This entry collects 7 crystals of space group P2_13 that contain germanium. For each one I list the lattice parameter a and density, calculated in UPET 0.3.1 at the PET-OMAD-S level.

| crystal | a (Å) | density (g/cm³) |
|---|---|---|
| BaPtGe | 6.7382 | 8.79 |
| PtGe | 5.0370 | 13.91 |
| PdGe | 4.9634 | 9.73 |
| MoGe | 4.9428 | 9.27 |
| RhGe | 4.8394 | 10.29 |
| RuGe | 4.8256 | 10.27 |
| CoGe | 4.5651 | 9.19 |

Sorting by the lattice parameter a does not bring the density into any recognisable order.